Each of the 10 crystals that contain gold in the table was calculated with PBEsol in VASP 6.6.1, and the rows give the resulting maximum zone-centre phonon frequency without LO shift, bulk modulus and band gap. As is usual for PBEsol, the calculated band gaps are likely to be smaller than measured ones.

```
crystal     structure  max. phonon at Γ, no LO shift (cm⁻¹)  bulk modulus (GPa)  band gap (eV)
NaSr2AuO4      P4/mmm                                   652                92.1           1.46
LiAu3O2          R-3m                                   729                93.7           0.93
CsAuBr3        I4/mmm                                   236                16.9           0.36
AuPdSn4        P4/mmm                                   155                85.9           0.00
AuPt          WC type                                   166               225.2           0.00
InAuBi         P4/nmm                                   130                73.0           0.00
AlCd2AuTe4      I-42m                                   293                48.3           0.39
GaAuS2           R-3m                                   441                80.4           0.53
InAg2Au        P4/mmm                                   154               115.1           0.00
NaAu2N         P4/mmm                                   507                67.7           0.00
```

The maximum zone-centre phonon frequency without LO shift and the band gap move mostly in the same direction: a higher maximum zone-centre phonon frequency without LO shift usually goes with a larger band gap. The tendency does not hold for NaAu2N compared with CsAuBr3. With 507 cm⁻¹ its maximum zone-centre phonon frequency without LO shift is higher than the 236 cm⁻¹ of CsAuBr3, while its band gap of 0.00 eV is smaller than 0.36 eV.